**Minimum direct gaps of crystals of three elements: calculated values**

Calculations with LDA in GPAW were made for 17 crystals of three elements, and the minimum direct gaps obtained from them are listed below. All structures used here had first been relaxed with HSE06. The mean atomic mass was not a result of the calculations. It followed directly from the formula.

```
crystal           mean atomic mass (u)  minimum direct gap (eV)
Pb3TeSe2 (P2/m)                  151.2                    0.203
Bi2SO2 (Pnnm)                     96.4                    1.126
AlInAs2 (P3m1)                    72.9                    0.187
Li3VTe4 (P-43m)                   72.8                    1.087
BaW2O6 (C2/m)                     66.8                    1.358
NbBiO4 (P2/c)                     61.0                    2.174
Cd2SnO4 (Pbam)                    58.2                    0.502
BiVO4 (I4_1/amd)                  54.0                    2.599
Ga3AsN2 (Cmc2_1)                  52.0                    1.319
SiPbO4 (I-4)                      49.9                    2.367
BaSnF6 (R-3m)                     46.3                    4.944
Mg2SbN3 (Cmc2_1)                  35.4                    1.627
AlCuO2 (R-3m)                     30.6                    2.589
K2CO3 (P6_3/mcm)                  23.0                    3.888
Mg2PN3 (Cmc2_1)                   20.3                    4.353
Si2N2O (Cmc2_1)                   20.0                    5.172
SiC2N4 (Pn-3m)                    15.4                    4.238
```

Among the crystals of the table, Si2N2O had the largest minimum direct gap, at 5.172 eV, and AlInAs2 the smallest, at 0.187 eV. Crystals with a higher mean atomic mass tended to have a smaller minimum direct gap. An exception was found in BiVO4 and Mg2SbN3. Although the mean atomic mass was higher for BiVO4 (54.0 u) than for Mg2SbN3 (35.4 u), the minimum direct gap of BiVO4 was larger: 2.599 eV against 1.627 eV. NbBiO4 and Ga3AsN2 also ran against the tendency. NbBiO4 had the higher mean atomic mass, 61.0 u against 52.0 u, but its minimum direct gap was larger, 2.174 eV compared with 1.319 eV. Crystals that contain silicon, of which there were 3, had a mean minimum direct gap of 3.926 eV, compared with 1.997 eV for all others.